## Overview of the calculated band gap, electron affinity and ionisation energy of single layers that contain selenium

The table collects the calculated band gap, electron affinity and ionisation energy of 6 single layers that contain selenium, obtained with HSE03 as implemented in VASP. Prior to these calculations, the structures were relaxed with PBE.

| crystal | band gap (eV) | electron affinity (eV) | ionisation energy (eV) |
|---|---|---|---|
| GeSe | 1.450 | 3.30 | 4.749 |
| PtSnSe4 | 1.417 | 4.59 | 6.006 |
| HfSn3SeS7 | 1.279 | 5.77 | 7.051 |
| ZrSn3SeS7 | 1.208 | 5.82 | 7.024 |
| TiSn3SeS7 | 1.084 | 5.87 | 6.958 |
| ZrPtSe4 | 0.640 | 4.87 | 5.513 |

Values of the band gap range from 0.640 eV for ZrPtSe4 to 1.450 eV for GeSe. Across the table, a larger band gap mostly coincides with a smaller electron affinity. One deviation is seen for ZrSn3SeS7 compared with ZrPtSe4: the band gap is larger for ZrSn3SeS7 (1.208 eV) than for ZrPtSe4 (0.640 eV), whereas the electron affinity of ZrSn3SeS7 (5.82 eV) is larger than that of ZrPtSe4 (4.87 eV).